### Volume per atom, density, density of states near the Fermi level and formation energy for a set of crystals of space group R-3m

Below, 7 crystals of space group R-3m are listed together with their volume per atom, density, density of states near the Fermi level and formation energy. All values were obtained from calculations with HSE06 in the unnamed code.

```
crystal  volume per atom (Å³)  density (g/cm³)  DOS within 0.2 eV of the Fermi level (states/eV per atom)  formation energy (eV/atom)
CuAgSn                 19.603              8.2                                                        0.2                      0.0746
CuAuSn                 19.308             10.9                                                        0.3                     −0.0054
Y3N2                   18.352              5.3                                                        0.4                     −1.4186
Mg2InN                 17.097              4.3                                                        0.2                     −0.4710
Hf3N2                  13.874             13.5                                                        0.2                     −1.5230
Zr4C3O                 12.741              6.8                                                        0.3                     −1.4677
Ti4C3O                  9.963              5.1                                                        0.3                     −1.4606
```

The formation energy ranges from −1.5230 eV/atom for Hf3N2 to 0.0746 eV/atom for CuAgSn. Crystals with a larger volume per atom tend to have a higher formation energy as well. The tendency is not followed by Hf3N2 and Ti4C3O. Although the volume per atom of Hf3N2 is larger (13.874 Å³ against 9.963 Å³), its formation energy is lower than that of Ti4C3O (−1.5230 eV/atom against −1.4606 eV/atom).